# Band gap and density across a set of crystals that contain silver

Using tblite 0.8.0 with GFN1-xTB, the band gap and density were calculated for 15 crystals that contain silver, and the results are collected in the table below.

| crystal | structure | band gap (eV) | density (g/cm³) |
|---|---|---|---|
| Ag2Cl3 | R-3c | 0.000 | 4.57 |
| AgMo6S8 | R-3 | 0.000 | 5.47 |
| AgC6 | P6/mmm | 0.000 | 3.21 |
| Ag2I3 | R-3c | 0.000 | 6.13 |
| AgI | CsCl type | 0.536 | 7.22 |
| Cu3AgBr4 | Pm-3m | 1.114 | 6.01 |
| AgCl | CsCl type | 1.422 | 6.27 |
| Ag2IBr | P4/mmm | 1.435 | 6.48 |
| Ag2BrCl | R-3m | 1.786 | 5.88 |
| Ag3AuCl4 | P-43m | 1.893 | 4.96 |
| Ag2ICl | P4mm | 2.225 | 6.05 |
| Ag2BrCl | P-4m2 | 2.630 | 4.64 |
| AgCl | zinc blende | 2.646 | 4.30 |
| AgI | zinc blende | 2.671 | 5.42 |
| Ag2HgI4 | P-42m | 3.243 | 5.70 |

For this set of crystals, the density does not follow the band gap in any obvious way.